# Data on crystals of space group I4/mmm: net spin moment per atom and density of states near the Fermi level

Calculated with LAK in VASP, the net spin moment per atom and density of states near the Fermi level of 14 crystals of space group I4/mmm are set out below. Before these calculations, the crystal structures were relaxed with PBEsol. The mean atomic mass is not a calculated result but follows from the formula.

| crystal | mean atomic mass (u) | net moment per atom (μB) | DOS within 0.2 eV of the Fermi level (states/eV per atom) |
|---|---|---|---|
| FeCo4 | 58 | 1.99 | 0.61 |
| Fe2NiPt | 91 | 1.75 | 0.53 |
| Fe2PdPt | 103 | 1.75 | 0.52 |
| NdMn2Si2 | 62 | 1.52 | 0.60 |
| FeNi2 | 58 | 1.41 | 0.57 |
| FeNi3 | 58 | 1.30 | 0.75 |
| YMn2Si2 | 51 | 0.88 | 0.50 |
| Nb2CrN3 | 47 | 0.49 | 0.39 |
| La2CoO4 | 57 | 0.37 | 0.11 |
| Nb2VN3 | 46 | 0.28 | 0.37 |
| BaCo2As2 | 81 | 0.23 | 0.66 |
| NbRu2N3 | 56 | 0.15 | 0.38 |
| Sr2RhO4 | 49 | 0.15 | 0.30 |
| Sr2VO4 | 41 | 0.14 | 0.27 |

The largest net spin moment per atom in the table belongs to FeCo4, at 1.99 μB, and the smallest to Sr2VO4, at 0.14 μB. Crystals with a larger net spin moment per atom tend to have a higher mean atomic mass as well.

The tendency does not hold for YMn2Si2 and BaCo2As2. Here the crystal with the larger net spin moment per atom, YMn2Si2 (0.88 μB against 0.23 μB), has the lower mean atomic mass (51 u against 81 u). Another exception is found for Nb2CrN3 and NbRu2N3. Of the two, Nb2CrN3 has the larger net spin moment per atom, at 0.49 μB against 0.15 μB, but its mean atomic mass (47 u) is lower than that of NbRu2N3 (56 u). Taking the 5 crystals that contain iron separately gives a mean net spin moment per atom of 1.64 μB, while the remaining crystals average 0.47 μB.